### Calculated minimum optical phonon frequency, bulk modulus, Young's modulus and effective hole mass of crystals that contain fluorine

The table lists 6 crystals that contain fluorine with their minimum optical phonon frequency, bulk modulus, Young's modulus and effective hole mass. All values were calculated with PBE in GPAW.

<table>
<tr><th>crystal</th><th>structure</th><th>min. optical phonon at Γ (cm⁻¹)</th><th>bulk modulus (GPa)</th><th>Young's modulus (GPa)</th><th>hole mass (mₑ)</th></tr>
<tr><td>HfNF</td><td>Pmn2_1</td><td>94</td><td>127</td><td>148.2</td><td>0.9</td></tr>
<tr><td>Ca2PbF6</td><td>P-3m1</td><td>67</td><td>72</td><td>76.1</td><td>4.7</td></tr>
<tr><td>CaPbF4</td><td>R-3m</td><td>80</td><td>71</td><td>68.4</td><td>5.2</td></tr>
<tr><td>SrPbF4</td><td>R-3m</td><td>61</td><td>66</td><td>68.9</td><td>5.2</td></tr>
<tr><td>BePdF6</td><td>R-3</td><td>163</td><td>54</td><td>101.8</td><td>3.2</td></tr>
<tr><td>CsCdIF2</td><td>Pmmm</td><td>18</td><td>30</td><td>29.4</td><td>0.7</td></tr>
</table>

As a tendency, the minimum optical phonon frequency is higher in crystals whose Young's modulus is higher. HfNF and BePdF6 break the tendency. With 148.2 GPa, HfNF has a higher Young's modulus than BePdF6, which has 101.8 GPa. Yet the minimum optical phonon frequency of HfNF, 94 cm⁻¹, is lower than that of BePdF6, 163 cm⁻¹. BePdF6 has the highest minimum optical phonon frequency in the table, 163 cm⁻¹. CsCdIF2 has the lowest, 18 cm⁻¹.